Crystals of space group P3m1: calculated effective electron mass, minimum direct gap and effective hole mass

The table below lists the effective electron mass, minimum direct gap and effective hole mass of 11 crystals of space group P3m1, calculated with RPBE in GPAW. The geometries used here were obtained from an earlier relaxation with PBE.

| crystal | electron mass (mₑ) | minimum direct gap (eV) | hole mass (mₑ) |
|---|---|---|---|
| Sc3Al3Ga2N8 | 0.293 | 2.672 | 0.64 |
| Ga3As2P | 0.050 | 0.684 | 0.11 |
| Na3BiSbCl9 | 0.965 | 2.830 | 0.70 |
| Y3Sc2InN6 | 0.329 | 1.110 | 0.44 |
| K3BiSbCl9 | 0.939 | 2.892 | 0.96 |
| Rb3BiSbCl9 | 1.054 | 2.885 | 1.24 |
| ZrSi5C6 | 0.820 | 1.025 | 0.85 |
| ZrSiC2 | 0.922 | 0.490 | 0.24 |
| MgCd2O3 | 0.131 | 0.416 | 0.40 |
| Ti3CO8 | 1.331 | 2.730 | 1.81 |
| Tl3BiSbCl9 | 0.943 | 2.847 | 0.91 |

In terms of effective electron mass, the extremes are Ti3CO8 (1.331 mₑ) and Ga3As2P (0.050 mₑ). Crystals with a larger effective hole mass generally have a larger effective electron mass as well, although the trend is not without exceptions. Sc3Al3Ga2N8 and ZrSiC2 go against this tendency. Sc3Al3Ga2N8 has the larger effective hole mass (0.64 mₑ against 0.24 mₑ), yet its effective electron mass is smaller (0.293 mₑ against 0.922 mₑ). A second departure from the trend is found for K3BiSbCl9 and Na3BiSbCl9. Although the effective hole mass of K3BiSbCl9 is larger (0.96 mₑ compared with 0.70 mₑ), its effective electron mass is smaller, at 0.939 mₑ against 0.965 mₑ for Na3BiSbCl9. Along Na3BiSbCl9 0.965 mₑ, K3BiSbCl9 0.939 mₑ, Rb3BiSbCl9 1.054 mₑ, in which a single element is replaced by the next one down its group, the effective electron mass rises at some steps and falls at others.